Results for films that contain carbon: surface energy and ionisation energy

I calculated the surface energy and ionisation energy of 17 films that contain carbon with r2SCAN, using GPAW 26.7.0, and the values are collected below.

| crystal | crystal structure | film | surface energy (J/m²) | ionisation energy (eV) |
|---|---|---|---|---|
| LiBC(11-20) | P6_3/mmc | 5.5 Å | 2.8 | 4.24 |
| HfSi2C3(110) | Cmc2_1 | 5.0 Å | 2.3 | 3.72 |
| MgAl2C2(10-11) | P-3m1 | 10.5 Å | 1.6 | 3.64 |
| ZrSiC2(10-10) | P6_3mc | 8.5 Å | 1.3 | 2.98 |
| BaMgC2O6(11-20) | R-3m | 10.1 Å | 0.9 | 6.86 |
| Si2GeSnC2(11-20) | P3m1 | 3.5 Å | 0.9 | 5.22 |
| Si3Ge2SnC2(11-20) | P3m1 | 7.2 Å | 0.9 | 4.96 |
| SiGe2C(11-20) | P3m1 | 8.8 Å | 0.7 | 4.69 |
| LiC(100) | Immm | 9.1 Å | 0.6 | 6.24 |
| Na2PdC2(11-20) | P-3m1 | 8.9 Å | 0.5 | 3.76 |
| K2PtC2(11-20) | P-3m1 | 7.6 Å | 0.4 | 2.65 |
| Rb2PtC2(11-20) | P-3m1 | 11.0 Å | 0.4 | 1.96 |
| Cs2PtC2(11-20) | P-3m1 | 8.6 Å | 0.3 | 2.09 |
| NaCNO(11-20) | R3m | 8.6 Å | 0.3 | 6.38 |
| Rb2PdC2(11-20) | P-3m1 | 5.3 Å | 0.3 | 1.44 |
| CsCN(010) | Amm2 | 17.2 Å | 0.2 | 6.00 |
| GePb3C2(11-20) | P3m1 | 5.9 Å | 0.0 | 4.21 |

There is no clear pattern connecting the surface energy with the ionisation energy in these data. At the top of the range in surface energy is LiBC(11-20) with 2.8 J/m², at the bottom GePb3C2(11-20) with 0.0 J/m². The ionisation energy hardly separates LiBC(11-20) (4.24 eV) from GePb3C2(11-20) (4.21 eV), but the surface energy does, at 2.8 J/m² and 0.0 J/m².